Crystals of space group I4/mmm: calculated basal-plane Drude plasma energy, electron–phonon coupling constant and Fermi velocity

Here we look at 9 crystals of space group I4/mmm. Their basal-plane Drude plasma energy, electron–phonon coupling constant and Fermi velocity, as listed below, are results of calculations with r2SCAN, performed in the unnamed code.

```
crystal  basal-plane Drude plasma energy (eV)  electron–phonon coupling λ  mean Fermi velocity (×10⁵ m/s)
Ag3Pt                                    6.69                       0.104                            10.1
Cu3Pd                                    7.03                       0.106                             8.3
LuAu2                                    5.18                       0.184                             7.5
TiNbAl2                                  4.62                       0.440                             4.3
NbNi3                                    4.57                       0.176                             4.2
Ta2V                                     7.59                       1.214                             4.1
V2In                                     4.91                       0.270                             3.8
V2Sn                                     3.85                       0.368                             3.4
Zr3In                                    4.26                       0.497                             3.3
```

There is a general tendency for the electron–phonon coupling constant to be smaller where the Fermi velocity is higher. Not every crystal fits this picture. For TiNbAl2 the Fermi velocity is 4.3 ×10⁵ m/s, which is higher than the 3.8 ×10⁵ m/s of V2In, but for V2In the electron–phonon coupling constant is 0.270, and that of TiNbAl2, 0.440, is larger. Of the crystals in the table, 3 contain vanadium. Their mean electron–phonon coupling constant is 0.617, whereas the remaining crystals have a mean of 0.251.